Table of ionisation energy, minimum direct gap and electron affinity for films that contain fluorine

Listed here are 16 films that contain fluorine and their ionisation energy, minimum direct gap and electron affinity, each value calculated by GPAW with HSE06@PBE. All structures had been relaxed with r2SCAN before these calculations.

| crystal | crystal structure | film | ionisation energy (eV) | minimum direct gap (eV) | electron affinity (eV) |
|---|---|---|---|---|---|
| NaBF4(100) | Cmcm | 6.8 Å | 11.245 | 10.2 | 1.12 |
| BeF2(0001) | P3_121 | 5.2 Å | 11.446 | 9.6 | 1.91 |
| LuF3(11-20) | P-3m1 | 7.7 Å | 10.794 | 9.2 | 1.59 |
| K2SiF6(110) | Fm-3m | 11.4 Å | 10.105 | 9.0 | 1.12 |
| MgF2(001) | rutile | 6.0 Å | 10.083 | 8.4 | 1.65 |
| CsAsF6(11-20) | R-3 | 3.7 Å | 10.834 | 8.4 | 2.49 |
| LiF(110) | rock salt | 7.2 Å | 8.909 | 8.0 | 0.90 |
| K2NaAlF6(110) | Fm-3m | 5.7 Å | 9.141 | 7.4 | 1.72 |
| ZnF2(001) | rutile | 7.8 Å | 9.474 | 6.1 | 3.49 |
| YOF(100) | P4/nmm | 7.6 Å | 6.561 | 5.9 | 1.10 |
| PbF2(001) | P4_12_12 | 12.1 Å | 7.490 | 5.6 | 2.02 |
| CdF2(111) | fluorite | 15.6 Å | 9.899 | 5.5 | 4.71 |
| NaBiF4(11-20) | R-3m | 6.0 Å | 7.324 | 5.3 | 2.14 |
| NaBiF6(001) | Fm-3m | 13.0 Å | 11.790 | 5.3 | 6.53 |
| NaMoO3F(010) | P2_1/m | 7.4 Å | 9.348 | 5.1 | 4.21 |
| AgHF2(11-20) | R-3m | 7.4 Å | 7.738 | 4.0 | 3.79 |

On the whole, electron affinity runs against minimum direct gap: the larger the minimum direct gap, the smaller the electron affinity, with exceptions. BeF2(0001) and YOF(100) go against this: BeF2(0001) has the larger minimum direct gap (9.6 eV against 5.9 eV) but the larger electron affinity (1.91 eV against 1.10 eV). The electron affinity of NaBiF6(001), 6.53 eV, is the largest in the table. That of LiF(110), 0.90 eV, is the smallest.